The change in volume per atom and distance to the site's neighbours of point defects in crystals that contain oxygen

We calculate the change in volume per atom and distance to the site's neighbours of 11 point defects in crystals that contain oxygen with MACE-MPA-0, using MACE 0.3.16, and collect the values in the table below.

```
crystal    crystal structure                                             defect  change in volume (%)  mean distance to neighbours (Å)
SrTiO3                P4/mmm     5.56% N, +1% biaxial strain in the (001) plane                  0.91                            1.904
SiCO4                     P1                         Al-doped, cell of 24 atoms                  6.13                            1.756
Zn3CdO4                   Pm                         Ga-doped, cell of 32 atoms                  0.31                            1.893
MnCO3                   R-3c                         Fe-doped, cell of 40 atoms                 −0.85                            2.198
MgZnAl4O8              F-43m                         Sn-doped, cell of 28 atoms                  3.73                            2.101
FeBO3                   R-3c                         Sn-doped, cell of 40 atoms                  2.03                            2.088
PbTiO3                  P4mm                                           12.5% Sb                 −0.13                            2.146
BaZrO3                P4/mmm  8.33% Cl, +1.5% biaxial strain in the (001) plane                  0.92                            2.344
YBi2ClO4              P4/mmm                                             25% Cd                  0.51                            2.221
Ga4GeO8                 C2/m                                             25% Pb                 11.62                            2.316
Mg2Zn3O5                 R3m                                           11.1% Mn                  0.92                            2.076
```

The change in volume per atom ranges from −0.85 % for Fe-doped MnCO3 to 11.62 % for Ga4GeO8 with 25% Pb. Across the table, the distance to the site's neighbours gives no clear indication of the change in volume per atom.